The data cover 9 cadmium vacancies. Their maximum shift of a host atom, outward shift of the neighbours and defect formation energy were computed in GPAW at the PBEsol level.

```
crystal    crystal structure                                               defect  max. shift of a host atom (Å)  mean outward shift of neighbours (Å)  defect formation energy (eV)
CdSnAs2                I-42d                         Cd vacancy, cell of 31 atoms                          0.380                                 -0.36                          1.99
Ga2CdSe4                 I-4                         Cd vacancy, cell of 34 atoms                          0.365                                 -0.33                          3.13
ZnCdTe2                P-4m2                         Cd vacancy, cell of 31 atoms                          0.297                                 -0.29                          2.32
MnCd4S5                  R3m           Cd vacancy (site 4 of 4), cell of 29 atoms                          0.254                                 -0.12                          2.94
Cd4TeSeS2                R3m  Cd vacancy (next to 1 S and 3 Se), cell of 31 atoms                          0.213                                 -0.20                          2.96
Cd2AsI                   R3m           Cd vacancy (4-fold site), cell of 27 atoms                          0.207                                  0.21                          0.82
Cd5HgS6                   Cm           Cd vacancy (site 1 of 5), cell of 23 atoms                          0.130                                 -0.11                          3.77
CdS                 wurtzite                         Cd vacancy, cell of 35 atoms                          0.126                                 -0.12                          2.75
In2CdO4               spinel                         Cd vacancy, cell of 27 atoms                          0.114                                  0.11                          5.85
```

Among these crystals, the outward shift of the neighbours is largest for the Cd vacancy in Cd2AsI (0.21 Å). It is smallest for the Cd vacancy in CdSnAs2 (-0.36 Å). The outward shift of the neighbours mostly falls as the maximum shift of a host atom rises. Crystals with a larger maximum shift of a host atom usually show a smaller outward shift of the neighbours. Against the trend, the outward shift of the neighbours of the Cd vacancy in Cd2AsI is larger than that of the Cd vacancy in CdS, at 0.21 Å against -0.12 Å. This holds although the maximum shift of a host atom of the Cd vacancy in Cd2AsI is larger, at 0.207 Å against 0.126 Å. All defects are neutral. Their energies refer to atoms exchanged with the pure elements.